Calculations with PBE in Quantum ESPRESSO 7.5 yield the defect formation energy, maximum gap near the Fermi level and maximum atomic spin moment of the 18 point defects in crystals that contain indium in the table.

| crystal | crystal structure | defect | defect formation energy (eV) | max. gap near the Fermi level (eV) | max. spin moment of an atom (μB) |
|---|---|---|---|---|---|
| Sc2InN3 | C2/m | In vacancy, cell of 23 atoms | 4.588 | 1.4 | 0.21 |
| AlGa4InN6 | P3m1 | Ga vacancy (site 2 of 4), cell of 35 atoms | 6.847 | 0.4 | 0.53 |
| VInSi2O8 | I-4m2 | Si vacancy (site 1 of 2), cell of 35 atoms | 10.726 | 0.7 | 0.91 |
| Ga3InP4 | R3m | Ga vacancy (site 3 of 3), cell of 31 atoms | 4.042 | 0.7 | 0.23 |
| AlGaInN3 | P3m1 | N interstitial, cell of 37 atoms | 3.237 | 0.5 | 0.30 |
| Al3Ga2InN6 | Cm | Al vacancy (site 3 of 3), cell of 35 atoms | 8.694 | 1.3 | 0.48 |
| AlGaIn2N4 | Pm | Ga vacancy, cell of 31 atoms | 6.383 | 0.4 | 0.46 |
| GaInAg2S4 | I-4 | Ag vacancy (site 2 of 2), cell of 31 atoms | 1.085 | 0.8 | 0.04 |
| InGaZnO4 | R3m | Zn-on-In antisite, cell of 28 atoms | 2.456 | 1.2 | 0.12 |
| AlInP2 | R3m | P vacancy (next to 3 Al and 1 In), cell of 27 atoms | 3.746 | 0.9 | 0.05 |
| In2CdS4 | spinel | Cd vacancy, cell of 27 atoms | 3.722 | 1.1 | 0.24 |
| Al2GaInN4 | I-4 | Al vacancy (site 1 of 2), cell of 31 atoms | 8.775 | 0.6 | 0.48 |
| GaInCdO4 | Imma | In vacancy, cell of 27 atoms | 8.008 | 0.9 | 0.38 |
| AlIn3N4 | Pm | In vacancy (site 2 of 3), cell of 31 atoms | 5.811 | 0.2 | 0.49 |
| Ga3InN4 | Pm | Ga vacancy (site 3 of 3), cell of 31 atoms | 6.746 | 0.7 | 0.46 |
| In2CdSe4 | P-42m | Cd vacancy, cell of 27 atoms | 2.630 | 0.4 | 0.29 |
| Al3InO6 | R3 | Al vacancy (site 2 of 3), cell of 39 atoms | 11.639 | 3.1 | 0.33 |
| AlGa3InN5 | Cm | Ga vacancy (site 3 of 3), cell of 29 atoms | 6.896 | 0.8 | 0.49 |

The maximum atomic spin moment of the Si vacancy in VInSi2O8, 0.91 μB, is the largest in the table, and that of the Ag vacancy in GaInAg2S4, 0.04 μB, is the smallest. A larger maximum atomic spin moment mostly goes with a higher defect formation energy. A counterexample is the In vacancy in AlIn3N4, whose maximum atomic spin moment of 0.49 μB is larger than the 0.33 μB of the Al vacancy in Al3InO6, while its defect formation energy, 5.811 eV, is lower than the 11.639 eV found for the Al vacancy in Al3InO6.